Computed band gaps of crystals that contain antimony

The values of band gaps in the table come from r2SCAN0 calculations in the unnamed code on 9 crystals that contain antimony. The structures come from a prior relaxation with PBE. We derive the mean atomic mass from the formula, not from the calculations.

| crystal | structure | band gap (eV) | mean atomic mass (u) |
|---|---|---|---|
| Ba2ScSbO6 | Fm-3m | 6.18 | 54 |
| Al4SbAsP2 | R3m | 1.77 | 46 |
| InBSbP | R3m | 1.76 | 70 |
| AlInSbP | R3m | 1.52 | 74 |
| GaInSbP | R3m | 1.26 | 84 |
| GaBSb2 | P-4m2 | 1.04 | 81 |
| Ga4SbAsP2 | R3m | 1.01 | 67 |
| GaInSb2 | P-4m2 | 0.85 | 107 |
| In4SbAsP2 | R3m | 0.45 | 90 |

A higher mean atomic mass tends to go with a smaller band gap in this set. One exception involves AlInSbP and Ga4SbAsP2. The mean atomic mass of AlInSbP is higher (74 u against 67 u), but its band gap is larger (1.52 eV against 1.01 eV).

Ba2ScSbO6 shows the largest band gap in the table (6.18 eV), while In4SbAsP2 shows the smallest (0.45 eV). The band gap drops at every step of the series Al4SbAsP2 1.77 eV, Ga4SbAsP2 1.01 eV, In4SbAsP2 0.45 eV.